**Computed elastic constant C33, longitudinal speed of sound and elastic constant C13 for crystals of four elements**

For 18 crystals of four elements, the elastic constant C33, longitudinal speed of sound and elastic constant C13 were computed with r2SCAN+D3(BJ) using the unnamed plane-wave code, and the results are given in the table.

```
crystal      structure  C33 (GPa)  longitudinal speed of sound (km/s)  C13 (GPa)
TiNbCN          P4/mmm      687.9                                9.42     136.94
YSc2AlN4        I4/mmm      457.2                                9.25     127.99
YScAlN3           P3m1      457.2                                8.72      96.93
ScGaAu2O4        P-3m1      439.8                                4.99     116.44
GaInCu2O4        P-3m1      439.5                                5.83     114.24
TiNbAsC         P4/mmm      421.1                                7.18      70.59
YSc2GaN4        I4/mmm      406.0                                8.34     138.91
ScInCu2O4        P-3m1      383.3                                6.09     111.31
ScGaAu2S4        P-3m1      309.5                                4.14      58.54
ScGaIn2O6           R3      262.5                                6.86     126.17
ScGaAu2Se4       P-3m1      256.7                                3.44      47.53
Mg2HfSiO6           R3      247.5                                7.25      78.93
Sr3LiNbO6         R-3c      188.3                                5.94      49.94
Al3Ga2InP6        P31m      185.3                                6.68      41.75
Al3Ga2InAs6       P31m      157.8                                5.28      33.80
AlInAsP           P3m1      155.5                                5.36      38.17
AlInSbAs          P3m1      123.5                                4.47      29.14
YBiS2O          P4/nmm       93.0                                4.41      34.80
```

At 9.42 km/s, TiNbCN has the highest longitudinal speed of sound in the table, and ScGaAu2Se4, at 3.44 km/s, has the lowest. As a rule, though with some exceptions, the longitudinal speed of sound is higher for crystals whose elastic constant C13 is higher.

Compared with Al3Ga2InP6, ScGaAu2O4 has a higher elastic constant C13 (116.44 GPa versus 41.75 GPa) but a lower longitudinal speed of sound (4.99 km/s versus 6.68 km/s), contrary to the general pattern. A mean longitudinal speed of sound of 8.93 km/s is found for the 4 crystals that contain nitrogen, against 5.57 km/s for all others in the table. In the series ScGaAu2O4 4.99 km/s, ScGaAu2S4 4.14 km/s, ScGaAu2Se4 3.44 km/s, where one element is replaced by the next one down in the same group, the longitudinal speed of sound falls at each step.